Using PBE in Quantum ESPRESSO, the densities of states near the Fermi level were calculated for 11 crystals of space group I4/mmm that contain oxygen, and the results are tabulated below. The mean atomic mass column follows directly from each formula and was not calculated.

| crystal | DOS within 0.2 eV of the Fermi level (states/eV per atom) | mean atomic mass (u) |
|---|---|---|
| Sr2CuBr2O2 | 0.125 | 61.5 |
| Sr2Fe2S2OF2 | 0.362 | 45.0 |
| SrCaCo2O4 | 0.676 | 38.7 |
| Ba2RuO4 | 0.481 | 62.8 |
| Y4Sb2O | 0.536 | 87.9 |
| Na2Ti2Sb2O | 0.534 | 57.3 |
| Hg2WO4 | 0.337 | 92.7 |
| Lu4Sb2O | 0.491 | 137.1 |
| La2CrO4 | 0.399 | 56.3 |
| Sr2IrO4 | 0.552 | 61.6 |
| Sr2VO4 | 0.334 | 41.5 |

The density of states near the Fermi level of SrCaCo2O4 is the highest in the table, at 0.676 states/eV per atom, and that of Sr2CuBr2O2 the lowest, at 0.125 states/eV per atom. The mean atomic mass does not follow the density of states near the Fermi level in any clear way here. Hg2WO4 and Sr2VO4 have nearly the same density of states near the Fermi level (0.337 states/eV per atom and 0.334 states/eV per atom) but clearly different mean atomic mass: 92.7 u against 41.5 u.